Below are the volume per atom, lattice parameter c and minimum optical phonon frequency of 9 crystals with the wurtzite structure, obtained from vdW-DF-C09 calculations in SIESTA.

| crystal | volume per atom (Å³) | c (Å) | min. optical phonon at Γ (cm⁻¹) |
|---|---|---|---|
| AlN | 10.60 | 5.013 | 232 |
| AlP | 20.88 | 6.392 | 95 |
| CuO | 11.10 | 5.390 | 66 |
| InN | 15.99 | 5.778 | 76 |
| CdSe | 28.00 | 6.995 | 24 |
| AlSb | 29.67 | 7.192 | 51 |
| ZnO | 11.84 | 5.208 | 52 |
| GaN | 11.60 | 5.225 | 141 |
| SiGe | 21.80 | 6.499 | 63 |

Ordered by volume per atom, the crystals fall roughly into the same order of lattice parameter c. Compared with CuO, ZnO has a larger volume per atom (11.84 Å³ against 11.10 Å³) but a smaller lattice parameter c (5.208 Å against 5.390 Å), contrary to the trend. Replacing one element by its heavier group neighbours raises the volume per atom at every step: AlN 10.60 Å³, GaN 11.60 Å³, InN 15.99 Å³. Crystals that contain nitrogen, 3 in number, average 12.73 Å³ in volume per atom, while the remainder average 20.55 Å³. The smallest volume per atom, 10.60 Å³, belongs to AlN, and the largest, 29.67 Å³, to AlSb.